Using SevenNet 0.13.0, the mean nearest-neighbour distance and density of 10 crystals that contain niobium were calculated with SevenNet-l3i5. The results are set out in the table below. Unlike the other columns, the mean atomic mass was not calculated but taken from the formula. Whether all of these crystals can be made is not something calculations of this sort can settle. Some of them exist only on paper.

```
crystal             mean nearest-neighbour distance (Å)  density (g/cm³)  mean atomic mass (u)
NbWCN (Pmn2_1)                                    2.203           11.669                  75.7
NbMnAlCo (F-43m)                                  2.588            7.275                  58.4
Nb2AlN3 (P-6m2)                                   2.160            6.805                  42.5
NbAl (I4_1/amd)                                   2.773            5.841                  59.9
Ta2Nb4O15 (Cm)                                    1.947            5.725                  46.4
Ba3Nb2O8 (R-3m)                                   2.057            5.095                  55.8
TaNbO4F2 (Pmmm)                                   1.977            4.963                  47.0
YNbO4 (I-4m2)                                     2.040            4.459                  41.0
NaNbO3 (R3m)                                      2.035            4.165                  32.8
Cs4NbInBr12 (R-3m)                                2.876            3.849                  94.3
```

As a rule, though not always, the crystals whose mean nearest-neighbour distance is larger are also those whose mean atomic mass is higher. The tendency has exceptions. One is Nb2AlN3, which has a larger mean nearest-neighbour distance than TaNbO4F2 (2.160 Å against 1.977 Å) but a mean atomic mass of 42.5 u, lower than the 47.0 u of TaNbO4F2. Of all the crystals listed, Cs4NbInBr12 has the largest mean nearest-neighbour distance (2.876 Å) and Ta2Nb4O15 the smallest (1.947 Å).